# Minimum direct gap and effective hole mass of crystals of space group R3m

The table below lists 10 crystals of space group R3m. For each crystal it gives the minimum direct gap and effective hole mass. All values were calculated with r2SCAN+rVV10 in VASP. The structures used here were not relaxed with the same method. They were relaxed beforehand with rev-vdW-DF2.

| crystal | minimum direct gap (eV) | hole mass (mₑ) |
|---|---|---|
| Ge3SnSe3S | 0.39 | 0.195 |
| SnBiSbTe4 | 0.40 | 0.068 |
| GeSe | 0.49 | 0.138 |
| Ge2Sb2Te4S | 0.53 | 0.537 |
| GeSb2Te2S2 | 0.60 | 0.238 |
| ScGeBiTe4 | 0.83 | 0.200 |
| Ge2Bi2Te4S | 0.97 | 0.564 |
| YbGePI | 1.42 | 0.533 |
| Bi2SeO2 | 1.51 | 0.700 |
| B2SeC | 3.29 | 0.345 |

A pattern appears when we sort by effective hole mass. As the effective hole mass becomes larger, the minimum direct gap mostly becomes larger. Some crystals may break the pattern. The trend has exceptions, and Ge2Bi2Te4S and B2SeC are one example. Ge2Bi2Te4S has a larger effective hole mass than B2SeC (0.564 mₑ versus 0.345 mₑ). Still, the minimum direct gap of Ge2Bi2Te4S is smaller (0.97 eV versus 3.29 eV). Let us start with the effective hole mass. Bi2SeO2 has the largest effective hole mass in the table, at 0.700 mₑ. SnBiSbTe4 has the smallest, at 0.068 mₑ.